## The Fermi velocity and density of states near the Fermi level of crystals that contain nickel

We calculated the Fermi velocity and density of states near the Fermi level of 13 crystals that contain nickel with revPBE in GPAW, and the results are listed below. The atomic positions and cell shapes were relaxed in advance, using PBE. Keep in mind that the mean atomic mass column is taken from the formula, not from the calculations.

| crystal | structure | mean Fermi velocity (×10⁵ m/s) | mean atomic mass (u) | DOS within 0.2 eV of the Fermi level (states/eV per atom) |
|---|---|---|---|---|
| FeNi | P4/mmm | 4.6 | 57.3 | 0.63 |
| CaNiSO | Pmmm | 3.6 | 36.7 | 0.54 |
| NiGe | zinc blende | 7.6 | 65.7 | 0.54 |
| FeCoNi2 | F-43m | 2.3 | 58.0 | 1.11 |
| CoNiO2 | R-3m | 1.3 | 37.4 | 0.65 |
| FeCo2Ni | P4mm | 3.4 | 58.1 | 0.83 |
| MnFeNi2 | P4/mmm | 3.5 | 57.0 | 0.76 |
| InNi2Sb | P-6m2 | 6.1 | 88.5 | 0.57 |
| Co2NiIr | Pmmm | 2.4 | 92.2 | 1.51 |
| Fe2Ni | I4/mmm | 3.6 | 56.8 | 0.80 |
| YNbZnNi | Pm | 1.9 | 76.5 | 1.02 |
| AlFeNi2 | P4/mmm | 3.2 | 50.1 | 0.80 |
| CoNiPdRu | Pmmm | 2.6 | 81.3 | 1.24 |

A higher density of states near the Fermi level mostly goes with a lower Fermi velocity in this table, although the trend is not strict. FeCo2Ni goes against this: its density of states near the Fermi level is higher than that of CoNiO2 (0.83 states/eV per atom against 0.65 states/eV per atom), yet its Fermi velocity is higher (3.4 ×10⁵ m/s against 1.3 ×10⁵ m/s).